### Crystals of space group P-43m that contain arsenic: estimated Vickers hardness, entropy at 298 K, maximum zone-centre phonon frequency without LO shift and minimum optical phonon frequency

UPET was used with PET-OMAD-S to calculate estimated Vickers hardness, entropy at 298 K, maximum zone-centre phonon frequency without LO shift and minimum optical phonon frequency. The calculations cover 11 crystals of space group P-43m that contain arsenic. The table below gives the results.

```
crystal   estimated Vickers hardness (GPa)  entropy at 298 K (J/(K·mol of atoms))  max. phonon at Γ, no LO shift (cm⁻¹)  min. optical phonon at Γ (cm⁻¹)
In4SbAs3                              3.73                                  40.57                                203.60                            47.17
AlIn3As4                              4.03                                  36.78                                317.70                            46.38
In4As3P                               4.05                                  37.43                                295.33                            51.59
GaIn3As4                              4.07                                  38.22                                224.91                            49.15
In4AsP3                               4.53                                  33.83                                313.70                            59.97
Al3InAs4                              4.82                                  31.11                                350.85                            56.74
Ga4SbAs3                              5.39                                  34.79                                245.11                            68.11
Ga3AlAs4                              5.60                                  32.40                                343.89                            68.31
Al4As3P                               5.62                                  26.55                                390.61                            89.01
Al4AsP3                               6.12                                  23.22                                419.84                           107.33
Ga4As3N                               6.88                                  30.05                                437.06                            85.87
```

For Ga4As3N, the estimated Vickers hardness is 6.88 GPa. No other crystal in the table reaches this value. At the other end, In4SbAs3 has the lowest estimated Vickers hardness, 3.73 GPa. Crystals with a higher minimum optical phonon frequency mostly have a higher estimated Vickers hardness as well. In4SbAs3 and AlIn3As4 are an example of an exception. Although the minimum optical phonon frequency of In4SbAs3 is higher, at 47.17 cm⁻¹ against 46.38 cm⁻¹, its estimated Vickers hardness is lower, at 3.73 GPa against 4.03 GPa. The 6 crystals that contain indium have a mean estimated Vickers hardness of 4.21 GPa. The other crystals have a mean estimated Vickers hardness of 5.92 GPa.